### Table of electron affinity and band gap for films with (001) faces

Entries: 14 films with (001) faces. For each, electron affinity and band gap as calculated with r2SCAN (VASP). Crystal structures were relaxed with PBEsol before these calculations.

```
crystal       crystal structure                     film  electron affinity (eV)  band gap (eV)
Li2CO3(001)                C2/c                    8.4 Å                     0.6           5.83
CaMoO4(001)                   –    8 Å, O at the surface                     4.1           3.72
Ge3Sn(001)                 C2/m          7.2 Å, H-capped                     3.7           1.33
KCl(001)              rock salt                    9.4 Å                     0.7           5.79
GeO2(001)                rutile                    7.2 Å                     6.3           1.09
NaBr(001)             rock salt                    8.9 Å                     1.5           5.13
TiO2(001)                P2_1/c                    9.9 Å                     4.9           3.18
NaCl(001)                     –  14 Å, Na at the surface                     1.1           5.94
In2O3(001)                 C2/c                    7.9 Å                     4.7           1.86
MgO(001)              rock salt                    4.2 Å                     1.5           4.01
SnF2(001)              P4_12_12                    6.1 Å                     2.8           3.24
MgF2(001)                rutile                   13.7 Å                     1.3           6.96
YScInN3(001)                  –   10 Å, Y at the surface                     2.1           0.81
CaCl2(001)                    –  10 Å, Ca at the surface                     1.3           5.76
```

Range of band gap: from 0.81 eV for YScInN3(001) to 6.96 eV for MgF2(001). Crystals with a larger band gap mostly have a smaller electron affinity. Exception: TiO2(001) has the larger band gap (3.18 eV vs 0.81 eV for YScInN3(001)), but its electron affinity is larger (4.9 eV vs 2.1 eV).